Calculated band gaps of crystals that contain molybdenum

For 7 crystals that contain molybdenum, the table gives the band gaps obtained from PBEsol0 calculations in PySCF 2.15.1. Relaxation of the crystal structures had been done beforehand with rev-vdW-DF2. Mean atomic masses in the table follow directly from the formulas and are not results of the calculations.

| crystal | structure | mean atomic mass (u) | band gap (eV) |
|---|---|---|---|
| WMoTe4 | P-6m2 | 131.70 | 1.77 |
| MoTe2 | P6_3/mmc | 117.05 | 1.77 |
| WMoTe3S | P3m1 | 115.77 | 1.27 |
| WMoSe4 | P-6m2 | 99.28 | 2.03 |
| MoSe2 | P6_3/mmc | 84.63 | 2.00 |
| WMoS4 | P-6m2 | 68.01 | 2.06 |
| MoS2 | P6_3/mmc | 53.36 | 2.10 |

The largest band gap in the table belongs to MoS2 (2.10 eV), the smallest to WMoTe3S (1.27 eV). The mean atomic mass and the band gap tend to move in opposite directions: crystals with a higher mean atomic mass mostly show a smaller band gap. Compare WMoTe4 and WMoTe3S. Although the mean atomic mass of WMoTe4 is higher (131.70 u against 115.77 u), its band gap (1.77 eV) is larger than the 1.27 eV of WMoTe3S. Down one group of the periodic table, the series MoS2 2.10 eV, MoSe2 2.00 eV, MoTe2 1.77 eV shows a band gap that decreases at each step. Of the entries, 3 contain tellurium, and their mean band gap is 1.60 eV, compared with 2.05 eV for the remaining crystals. With a mean atomic mass of 117.05 u for MoTe2 and 115.77 u for WMoTe3S, the two are almost alike in this respect, while their band gaps of 1.77 eV and 1.27 eV differ clearly.